For 9 crystals of space group I-42m I calculated the band gaps with HISS, running the calculations in the unnamed plane-wave code. The table lists the results. The geometries were relaxed with r2SCAN in a separate step before I ran these calculations. The mean atomic mass is not a result of the calculations. It follows directly from each formula.

```
crystal     mean atomic mass (u)  band gap (eV)
BaNa2SiS4                   42.5           4.41
LiMg2InS4                   37.3           4.33
Mg2InAgS4                   49.9           3.33
Mg2GaAgSe4                  67.8           2.94
Ag3PS4                      60.4           2.71
GaCd2AgSe4                  89.8           1.81
MgCu2SnSe4                  73.2           1.37
Cu2HgSnSe4                  95.3           0.66
HfCo4Ge6                    77.3           0.00
```

Most crystals with a higher mean atomic mass come out with a smaller band gap. BaNa2SiS4 has a higher mean atomic mass than LiMg2InS4 (42.5 u against 37.3 u), yet its band gap is larger (4.41 eV against 4.33 eV). The 4 crystals that contain sulfur have a mean band gap of 3.70 eV, the others one of 1.36 eV.